**Computed values for crystals of three elements: mean nearest-neighbour distance, Poisson's ratio and shear modulus**

What follows is a table of 13 crystals of three elements. The mean nearest-neighbour distance, Poisson's ratio and shear modulus given for each were calculated in the unnamed code with PBEsol.

| crystal | structure | mean nearest-neighbour distance (Å) | Poisson's ratio | shear modulus (GPa) |
|---|---|---|---|---|
| CuAgSn | half-Heusler | 2.631 | 0.384 | 24 |
| AgSbSe | Pnma | 2.587 | 0.383 | 11 |
| TlAgSe | Pnma | 2.814 | 0.378 | 14 |
| HfRhP | half-Heusler | 2.554 | 0.351 | 59 |
| Zr2RuN | P6_3/mmc | 2.388 | 0.318 | 85 |
| PdPtSn8 | C222 | 2.783 | 0.310 | 31 |
| K4CdAs2 | R-3m | 2.973 | 0.289 | 8 |
| HfNiSi4 | R-3m | 2.367 | 0.284 | 72 |
| Ta3NbC2 | P3m1 | 2.178 | 0.281 | 135 |
| Mg6Se5S | P-62m | 2.671 | 0.267 | 37 |
| Ga5As2P3 | Imm2 | 2.371 | 0.241 | 49 |
| ThAl8Fe4 | I4/mmm | 2.587 | 0.221 | 94 |
| Si2CO6 | C2 | 1.486 | 0.192 | 63 |

The mean nearest-neighbour distance spans a range from 1.486 Å for Si2CO6 up to 2.973 Å for K4CdAs2. On the whole, the mean nearest-neighbour distance is smaller where the shear modulus is higher. This is a tendency, not a strict law.

One departure from the rule is found in ThAl8Fe4, whose shear modulus of 94 GPa is higher than the 49 GPa of Ga5As2P3, while its mean nearest-neighbour distance of 2.587 Å is larger than the 2.371 Å of Ga5As2P3. Another departure concerns PdPtSn8 and AgSbSe. Although PdPtSn8 has the higher shear modulus of the two, 31 GPa as opposed to 11 GPa, it shows the larger mean nearest-neighbour distance: 2.783 Å against 2.587 Å for AgSbSe.